On the density of states near the Fermi level and Fermi velocity of crystals of space group P-6m2

Calculations with PW91 in FLEUR MaX-R8.1 gave the density of states near the Fermi level and Fermi velocity of 11 crystals of space group P-6m2, which are collected in the table below. Prior to these calculations, PBE had been used to relax the crystal structures. No calculation was needed for the mean atomic mass, which was derived from the formula of each crystal.

| crystal | DOS within 0.2 eV of the Fermi level (states/eV per atom) | mean atomic mass (u) | mean Fermi velocity (×10⁵ m/s) |
|---|---|---|---|
| CaAlSi | 0.352 | 31.72 | 6.4 |
| ZrNbN2 | 0.395 | 53.04 | 4.2 |
| NbMoN2 | 0.472 | 54.22 | 3.8 |
| Fe3Pd | 1.198 | 68.49 | 2.3 |
| Ni3Pd | 2.114 | 70.62 | 1.9 |
| Co3Pd | 1.023 | 70.80 | 2.9 |
| TiWSi2 | 0.470 | 71.97 | 4.3 |
| Cr2BiP | 0.542 | 85.99 | 3.5 |
| Nb2GeSn | 0.664 | 94.29 | 3.4 |
| HfWSi2 | 0.463 | 104.62 | 4.3 |
| TaWSi2 | 0.508 | 105.24 | 4.6 |

The density of states near the Fermi level and the Fermi velocity generally moved in opposite directions: a higher density of states near the Fermi level mostly went with a lower Fermi velocity. One exception was TaWSi2, whose density of states near the Fermi level of 0.508 states/eV per atom was higher than the 0.395 states/eV per atom of ZrNbN2, while its Fermi velocity, 4.6 ×10⁵ m/s, was higher than that of ZrNbN2, 4.2 ×10⁵ m/s.